In VASP, with PBEsol, the mean nearest-neighbour distance and Fermi velocity were calculated for 18 crystals of space group R-3m, and the table reports the results.

| crystal | mean nearest-neighbour distance (Å) | mean Fermi velocity (×10⁵ m/s) |
|---|---|---|
| AgAuO2 | 2.0803 | 3.253 |
| TiTaB2 | 2.2557 | 6.727 |
| Hf2CN | 2.2712 | 9.106 |
| P | 2.3076 | 6.567 |
| NbBiO2 | 2.3393 | 3.444 |
| MnCo3 | 2.4149 | 2.635 |
| Ni3Pd | 2.4625 | 2.567 |
| RuSi | 2.4875 | 6.306 |
| TiMoSi2 | 2.4919 | 3.486 |
| TaWSi2 | 2.5046 | 4.659 |
| Fe2SbBr | 2.6431 | 1.962 |
| Rh | 2.6650 | 4.104 |
| Pt | 2.7468 | 3.470 |
| NaSnS2 | 2.7517 | 3.628 |
| Ca2P | 2.8061 | 2.891 |
| LiIn | 3.0053 | 9.096 |
| Mg | 3.1658 | 10.226 |
| Dy | 3.4773 | 0.544 |

In this table, the Fermi velocity and the mean nearest-neighbour distance show no clear relation.